**Calculated ionisation energy, minimum direct gap and electron affinity of films that contain fluorine**

The table below lists the ionisation energy, minimum direct gap and electron affinity of 12 films that contain fluorine, calculated at the PBE0@PBE level with GPAW. The crystal structures used in these calculations had previously been relaxed at the PBE level.

```
crystal         crystal structure                    film  ionisation energy (eV)  minimum direct gap (eV)  electron affinity (eV)
YF3(010)                     Pnma                   6.9 Å                    11.3                     10.1                     1.2
SrCa2F6(110)                    –  10 Å, F at the surface                    10.1                      9.3                     0.8
SrMgF4(010)                Cmc2_1                  14.7 Å                    10.2                      9.2                     1.0
MgF2(001)                    Pa-3                   7.5 Å                    10.4                      8.4                     2.0
KF(001)                 rock salt                  10.8 Å                     8.2                      7.8                     0.4
Ca2PbF6(10-10)              P-3m1                   3.5 Å                     9.1                      7.0                     2.9
Sr2ClF3(11-20)                R3m                   6.3 Å                     7.7                      6.9                     0.8
CaCdF4(100)                  Pmmn                   5.8 Å                     8.9                      6.5                     2.4
CdF2(111)                fluorite                  12.7 Å                    10.4                      6.1                     4.5
YTeF(100)                  P4/nmm                  12.2 Å                     5.3                      2.4                     2.9
HfAlN2F(11-20)              P-6m2                   8.3 Å                     5.1                      2.4                     2.7
CsLaNF(11-20)                 R3m                   5.8 Å                     2.9                      2.1                     0.8
```

A larger minimum direct gap is mostly found in crystals whose ionisation energy is also higher. Not all pairs follow the trend. For CdF2(111), the ionisation energy is higher than for KF(001) (10.4 eV against 8.2 eV), while the minimum direct gap of CdF2(111) (6.1 eV) is smaller than that of KF(001) (7.8 eV). The minimum direct gap ranges from 2.1 eV for CsLaNF(11-20) to 10.1 eV for YF3(010).